Computed minimum optical phonon frequency, Poisson's ratio and Young's modulus of crystals that contain gold

Below are MACE-MPA-0 values of minimum optical phonon frequency, Poisson's ratio and Young's modulus for 9 crystals that contain gold, obtained with MACE.

```
crystal	structure	min. optical phonon at Γ (cm⁻¹)	Poisson's ratio	Young's modulus (GPa)
ZnAlAu	half-Heusler	144.97	0.4081	47.73
Ni2AuSn	P4/mmm	76.21	0.3559	117.32
Mn2Ni3Au3	P-4m2	71.20	0.3415	140.45
Sr2Au2AsP	P-6m2	53.27	0.2620	80.25
LiLa3Au2O6	C2/m	43.86	0.3540	71.95
Sc2GaAuGe2	Pmm2	41.83	0.3551	77.47
Cu3AgAu2Sn2	Amm2	33.28	0.4195	41.40
Rb5AuSb2	R-3m	31.86	0.3733	11.99
La3Au3As4	I-43d	30.99	0.3475	65.81
```

- Cu3AgAu2Sn2 has the highest Poisson's ratio (0.4195), Sr2Au2AsP the lowest (0.2620).
- Crystals with a higher Young's modulus mostly have a lower Poisson's ratio.
- One departure: Ni2AuSn exceeds La3Au3As4 in Young's modulus (117.32 GPa against 65.81 GPa), while its Poisson's ratio of 0.3559 is higher than the 0.3475 of La3Au3As4.